### Crystals that contain nitrogen: minimum direct gap, formation energy and mean nearest-neighbour distance

Below are the minimum direct gap, formation energy and mean nearest-neighbour distance of 17 crystals that contain nitrogen. The calculations used PBEsol as implemented in VASP 6.6.1. The column for mean atomic mass comes from the formula, not from the calculations.

| crystal | structure | minimum direct gap (eV) | mean atomic mass (u) | formation energy (eV/atom) | mean nearest-neighbour distance (Å) |
|---|---|---|---|---|---|
| Y3Sc4InN8 | Pmmm | 0.2 | 42.09 | -1.655 | 2.32 |
| AlGa5P4N2 | Cm | 0.3 | 43.96 | -0.349 | 2.13 |
| GaIn2AsN4 | I-4 | 0.3 | 53.79 | 0.138 | 2.04 |
| Al2GaP2N | Imm2 | 0.8 | 33.27 | -0.502 | 2.16 |
| Y5AlN6 | P-6m2 | 1.0 | 46.30 | -1.565 | 2.20 |
| Sc3GaInN5 | Imm2 | 1.1 | 38.94 | -1.214 | 2.19 |
| YIn2N3 | C2/c | 1.1 | 60.09 | -0.544 | 2.31 |
| Sc2InB2N5 | R-3m | 1.1 | 29.64 | -0.174 | 2.06 |
| Ga4InN5 | I-4 | 1.2 | 46.37 | -0.483 | 1.97 |
| NbNO | I4_1md | 1.4 | 40.97 | -1.810 | 1.93 |
| Zr3Ge3N8 | P-6 | 1.5 | 43.12 | -0.760 | 1.91 |
| Al5In2N7 | I-4m2 | 1.7 | 33.04 | -1.029 | 1.94 |
| YSc3Ga2N6 | Cm | 1.9 | 37.27 | -1.327 | 2.02 |
| NaLiH4N2 | Fdd2 | 2.2 | 7.75 | -0.480 | 1.34 |
| HfSi2N4 | P2_1/m | 2.2 | 41.53 | -1.283 | 1.78 |
| CsAuC2N2 | R-3 | 3.4 | 63.65 | -0.041 | 1.63 |
| AlGa2B3N6 | Cm | 3.7 | 23.57 | -0.760 | 1.65 |

Compared pair by pair, the crystal whose minimum direct gap is larger usually has the smaller mean nearest-neighbour distance. The tendency does not hold for YIn2N3 and GaIn2AsN4. Although YIn2N3 has a larger minimum direct gap (1.1 eV against 0.3 eV), its mean nearest-neighbour distance of 2.31 Å is larger than the 2.04 Å of GaIn2AsN4. YSc3Ga2N6 is another exception: it has the larger minimum direct gap (1.9 eV against 1.4 eV for NbNO), yet its mean nearest-neighbour distance is larger (2.02 Å against 1.93 Å).